This report covers 14 crystals with the zinc-blende structure. For each of them I calculated the shear modulus and lattice parameter a with PET-OMAD-S in UPET 0.3.1, and the table gives the values.

```
crystal	shear modulus (GPa)	a (Å)
AlSb	29	6.155
AlAs	37	5.679
SnC	80	5.033
GeSn	25	6.110
ZrC	43	5.046
AlN	114	4.379
MgTe	9	6.437
SiSn	30	5.993
BeS	63	4.840
AlP	43	5.471
PtSi	7	5.368
BN	337	3.605
RhTe	7	5.861
GeC	142	4.564
```

On the whole, a smaller lattice parameter a is mostly found in the crystals whose shear modulus is higher. The trend fails for SiSn and PtSi. SiSn leads in shear modulus, 30 GPa to 7 GPa, and yet its lattice parameter a of 5.993 Å is larger than the 5.368 Å of PtSi. In the series AlN 114 GPa, AlP 43 GPa, AlAs 37 GPa, AlSb 29 GPa, only one element changes, moving down a group, and the shear modulus falls at each step.